# Density of states near the Fermi level and maximum atomic spin moment of point defects in crystals that contain indium

The table lists the density of states near the Fermi level and maximum atomic spin moment of 6 point defects in crystals that contain indium, calculated with r2SCAN in the unnamed plane-wave code.

```
crystal    crystal structure                                     defect  DOS within 0.4 eV of the Fermi level (states/eV per atom)  max. spin moment of an atom (μB)
In2Pt           antifluorite                 Mn-doped, cell of 24 atoms                                                        0.4                              3.85
In                    I4/mmm  close pair of V dopants, cell of 32 atoms                                                        0.5                              2.99
In2Ni3Se2               R-3m                 Fe-doped, cell of 28 atoms                                                        0.4                              2.75
In2CoAu2                P3m1                 Cu-doped, cell of 30 atoms                                                        0.5                              1.75
InNi               CsCl type                                   6.25% Co                                                        0.5                              1.46
In2Ni9Sb              P4/mmm               In vacancy, cell of 47 atoms                                                        0.8                              0.56
```

At 3.85 μB, the maximum atomic spin moment of Mn-doped In2Pt is the largest in the table. That of the In vacancy in In2Ni9Sb, at 0.56 μB, is the smallest. As a rule, the maximum atomic spin moment is smaller where the density of states near the Fermi level is higher, with some exceptions. One exception is In (close pair of V dopants). It has a higher density of states near the Fermi level than Fe-doped In2Ni3Se2, 0.5 states/eV per atom against 0.4 states/eV per atom, but a larger maximum atomic spin moment, 2.99 μB against 2.75 μB. The 3 crystals that contain nickel have a mean maximum atomic spin moment of 1.59 μB. The others average 2.86 μB.